**Crystals of space group R-3c: mean nearest-neighbour distance and density**

Each row is one of 16 crystals of space group R-3c, with its calculated mean nearest-neighbour distance and density. The method was PBEsol, and the program was GPAW.

```
crystal	mean nearest-neighbour distance (Å)	density (g/cm³)
NaS3N	1.91	2.457
Al	2.80	2.680
Al2S3	2.37	2.910
TiAl5	2.75	3.157
VBO3	1.51	4.120
Ti2O3	2.00	4.665
AlGaSe3	2.41	5.131
YAlSe3	2.57	5.265
SeO3	1.83	5.428
TaAl5	2.74	5.448
Ga2Se3	2.53	5.860
Zr3C	2.28	6.460
Fe2Se3	2.35	7.399
AgSbO3	2.06	7.743
LuWAs3	2.56	9.344
Bi2O3	2.26	9.762
```

Here the density of a crystal does not help to predict its mean nearest-neighbour distance. The density ranges from 2.457 g/cm³ for NaS3N to 9.762 g/cm³ for Bi2O3.